What follows is a table of transverse speed of sound and density for 8 crystals that contain zinc, computed with the unnamed plane-wave code at the r2SCAN level.

| crystal | structure | transverse speed of sound (km/s) | density (g/cm³) |
|---|---|---|---|
| ZnCdHgO3 | C2/m | 1.74 | 8.92 |
| Zn3HgSe4 | Cm | 1.97 | 6.08 |
| ZnO | zinc blende | 2.68 | 5.73 |
| ZnAlGaO4 | Imma | 4.25 | 5.44 |
| ZnCu2GeS4 | I-42m | 2.90 | 4.41 |
| ZnBe3Te2S2 | R3m | 3.18 | 4.32 |
| ZnSiP2 | P-4m2 | 4.15 | 3.42 |
| Mg7Zn | P-6m2 | 3.18 | 2.31 |

Among the crystals listed, the highest density belongs to ZnCdHgO3 (8.92 g/cm³) and the lowest density to Mg7Zn (2.31 g/cm³). Across the table, crystals with a higher transverse speed of sound tend to have a lower density, although the trend is not strict. An example that runs the other way is ZnAlGaO4, whose transverse speed of sound of 4.25 km/s is higher than the 3.18 km/s of Mg7Zn, while its density, 5.44 g/cm³, is higher than the 2.31 g/cm³ found for Mg7Zn. For the 3 crystals that contain oxygen, the mean density comes to 6.70 g/cm³, against 4.11 g/cm³ for the other entries.